# Table of electron affinity, minimum direct gap and ionisation energy for films that contain sulfur

For 13 films that contain sulfur, the table gives the electron affinity, minimum direct gap and ionisation energy as we calculate them with HSEsol, using VASP. All structures have already been relaxed with PBEsol, and we use them as they are.

| crystal | crystal structure | film | electron affinity (eV) | minimum direct gap (eV) | ionisation energy (eV) |
|---|---|---|---|---|---|
| SnPbSeS(11-20) | R3m | 6.3 Å | 3.917 | 1.00 | 4.50 |
| Ge3TeSeS(010) | Cm | 9.9 Å | 4.133 | 1.08 | 5.04 |
| Ge2SeS(010) | Cm | 7.7 Å | 3.989 | 1.35 | 5.24 |
| Al2CS(11-20) | R3m | 6.9 Å | 3.525 | 1.93 | 5.41 |
| GaInS2(100) | Pmn2_1 | 7.6 Å | 4.502 | 2.02 | 6.26 |
| Cd2HgSeS2(11-20) | P3m1 | 8.4 Å | 4.283 | 2.06 | 6.34 |
| Hg2SeS(11-20) | P3m1 | 4.3 Å | 3.836 | 2.29 | 6.12 |
| ScCuS2(11-20) | P3m1 | 7.4 Å | 3.280 | 2.45 | 5.73 |
| YCuSO(11-20) | R3m | 5.7 Å | 2.109 | 2.70 | 4.59 |
| BaZnSO(100) | Cmcm | 5.9 Å | 2.180 | 3.22 | 5.40 |
| MgZn2S3(11-20) | R3m | 7.7 Å | 3.017 | 3.98 | 7.00 |
| Ca2SF2(11-20) | – | 10 Å, Ca at the surface | 1.242 | 4.01 | 5.24 |
| AlPS4(100) | I-4 | 5.5 Å | 2.884 | 4.06 | 6.92 |

- SnPbSeS(11-20) gives the smallest minimum direct gap we find in this table, 1.00 eV, while AlPS4(100) gives the largest minimum direct gap, 4.06 eV.
- In most cases, a larger minimum direct gap goes with a smaller electron affinity.
- The tendency does not hold for GaInS2(100) and SnPbSeS(11-20). Although GaInS2(100) has the larger minimum direct gap of the two, 2.02 eV against 1.00 eV, its electron affinity of 4.502 eV is larger than the 3.917 eV of SnPbSeS(11-20).
- A second exception involves Cd2HgSeS2(11-20) and Ge2SeS(010): Cd2HgSeS2(11-20) has the larger minimum direct gap (2.06 eV against 1.35 eV), yet its electron affinity is larger than that of Ge2SeS(010) (4.283 eV against 3.989 eV).